### Surface energy and net spin moment per atom for a set of films that contain silicon

Listed below are the surface energy and net spin moment per atom of 7 films that contain silicon. All values were obtained from PBEsol calculations in VASP.

```
crystal         crystal structure    film  surface energy (J/m²)  net moment per atom (μB)
EuPd2Si2(100)              I4/mmm   4.2 Å                    1.4                       1.4
CsFe2SiAs(100)               I4mm   3.7 Å                    1.0                       0.8
Co3Si2(11-20)               P-6m2   3.8 Å                    2.1                       0.3
CrCoSi2(001)                 P2_1  13.6 Å                    2.5                       0.3
VSi2(0001)                 P6_222   6.3 Å                    2.4                       0.3
Al2Fe3Si3(100)                P-1   8.4 Å                    2.8                       0.2
ZrCoNiSi2(100)              I-4m2   3.7 Å                    2.4                       0.0
```

In general, the surface energy is lower where the net spin moment per atom is larger. CrCoSi2(001) and ZrCoNiSi2(100) do not follow this trend. CrCoSi2(001) has the larger net spin moment per atom (0.3 μB against 0.0 μB), but its surface energy is higher (2.5 J/m² against 2.4 J/m²). The mean net spin moment per atom is 0.2 μB over the 3 entries that contain cobalt and 0.7 μB over all other entries. The net spin moment per atom ranges from 0.0 μB for ZrCoNiSi2(100) to 1.4 μB for EuPd2Si2(100).